# Fermi velocity and density of states near the Fermi level for a set of crystals of space group P-6m2

For 10 crystals of space group P-6m2, the Fermi velocity and density of states near the Fermi level were calculated with LAK using VASP 6.6.1 and are given below. Relaxation of the crystal structures had been carried out with PBEsol before these calculations. The column of mean atomic mass is taken from the formulae and does not depend on the calculations.

| crystal | mean atomic mass (u) | mean Fermi velocity (×10⁵ m/s) | DOS within 0.2 eV of the Fermi level (states/eV per atom) |
|---|---|---|---|
| BaPtPb | 180 | 5.9 | 0.6 |
| BaInPt | 149 | 4.6 | 0.7 |
| HfWN2 | 98 | 2.7 | 0.2 |
| InAlSb2 | 96 | 5.6 | 0.6 |
| FeCo2Pt | 92 | 5.7 | 0.4 |
| CoRu2Mo | 89 | 4.0 | 0.9 |
| ZrWC2 | 75 | 3.1 | 0.6 |
| TaNbC2 | 74 | 6.5 | 0.4 |
| FeCo2Pd | 70 | 4.7 | 0.5 |
| FeCo2Ni | 58 | 3.6 | 0.7 |

The density of states near the Fermi level shows no clear dependence on the Fermi velocity among these crystals. A steady rise of the Fermi velocity is found along the series FeCo2Ni 3.6 ×10⁵ m/s, FeCo2Pd 4.7 ×10⁵ m/s, FeCo2Pt 5.7 ×10⁵ m/s, where only one element changes down a group.